Crystals of space group P-6m2 that contain nitrogen: lattice parameters a

The table listed the lattice parameters a of 13 crystals of space group P-6m2 that contain nitrogen, calculated with PBEsol in ABINIT. Mean atomic masses were taken from the composition given by each formula and were not part of the calculated results.

```
crystal,mean atomic mass (u),a (Å)
VWN2,65.7,2.80
NbVN2,43.0,2.84
TiMoN2,43.0,2.84
TiTa3N4,80.8,2.90
Nb3VN4,48.2,2.92
TaNbN2,75.5,2.93
HfMoN2,75.6,2.98
ZrMoN2,53.8,2.98
Zr2TaSbN4,67.6,3.11
ScBN2,20.9,3.31
Sc3AlN4,27.2,3.63
ScInN2,46.9,3.72
Y5GaN6,49.9,3.94
```

The mean atomic mass of a crystal here gave no useful indication of its lattice parameter a. Divided into the 3 crystals that contain scandium and the remaining ones, the table gave mean values of lattice parameter a of 3.55 Å and 3.02 Å. Y5GaN6 showed the largest lattice parameter a in the table (3.94 Å), while the smallest lattice parameter a, 2.80 Å, was found for VWN2.